Calculated values of shear modulus, maximum zone-centre phonon frequency without LO shift and volume per atom for 11 crystals of space group Pmm2 follow. All runs used PET-OMat-S+D3(BJ) in UPET.

| crystal | shear modulus (GPa) | max. phonon at Γ, no LO shift (cm⁻¹) | volume per atom (Å³) |
|---|---|---|---|
| YSc2InN4 | 119.1 | 594 | 12.4 |
| Ti2BrN2Cl | 34.6 | 633 | 17.2 |
| W2TeSe3 | 34.1 | 298 | 21.2 |
| W3MoTe4Se4 | 32.7 | 311 | 22.5 |
| Zr2BrN2Cl | 30.3 | 646 | 20.4 |
| In3AsP2 | 28.5 | 328 | 26.5 |
| YAgTeS | 26.4 | 318 | 24.6 |
| Zn8Te7Se | 20.5 | 208 | 27.5 |
| Cd8Te7Se | 11.9 | 172 | 33.9 |
| Mg8Te7Se | 10.3 | 295 | 32.0 |
| Cd4PTe2Br | 10.1 | 328 | 32.2 |

The shear modulus is highest for YSc2InN4 (119.1 GPa) and lowest for Cd4PTe2Br (10.1 GPa). The shear modulus tends to be lower where the volume per atom is larger. Compare W2TeSe3 and Zr2BrN2Cl: the volume per atom is 21.2 Å³ against 20.4 Å³, the shear modulus 34.1 GPa against 30.3 GPa, so W2TeSe3 combines a larger volume per atom with a shear modulus that is higher. The calculations say nothing about whether all of these crystals can be made. Some have been described only on paper.